Electron affinity and band gap calculated for films with (110) faces

We calculated the electron affinity and band gap of 11 films with (110) faces with WC in GPAW. The results are collected in the table. All calculations start from structures relaxed with PBEsol.

```
crystal      crystal structure                     film  electron affinity (eV)  band gap (eV)
Li2S(110)         antifluorite                    4.0 Å                    1.71          3.484
BN(110)            zinc blende                    5.1 Å                    3.93          2.446
CdS(110)           zinc blende                    6.2 Å                    4.12          1.803
SiGe(110)          zinc blende          5.9 Å, H-capped                    3.07          1.548
TlI(110)                     –  15 Å, Tl at the surface                    3.95          1.427
MgZnO2(110)                  –   8 Å, Zn at the surface                    3.28          1.284
InP(110)           zinc blende                   14.5 Å                    4.18          0.988
InSb(110)          zinc blende                   11.5 Å                    3.83          0.588
B3AsP2(110)                  –  10 Å, As at the surface                    4.78          0.432
BP(110)            zinc blende                   14.4 Å                    4.98          0.350
InTe(110)                 C2/m                   12.4 Å                    4.79          0.204
```

The electron affinity and the band gap tend to run in opposite directions: a larger electron affinity usually comes with a smaller band gap. CdS(110) does not follow this tendency: its electron affinity is larger than that of MgZnO2(110) (4.12 eV compared with 3.28 eV), yet its band gap is larger (1.803 eV compared with 1.284 eV). The mean electron affinity is 4.65 eV for the 3 crystals that contain phosphorus and 3.58 eV for all others. Among these crystals, the electron affinity is largest for BP(110), at 4.98 eV, and smallest for Li2S(110), at 1.71 eV.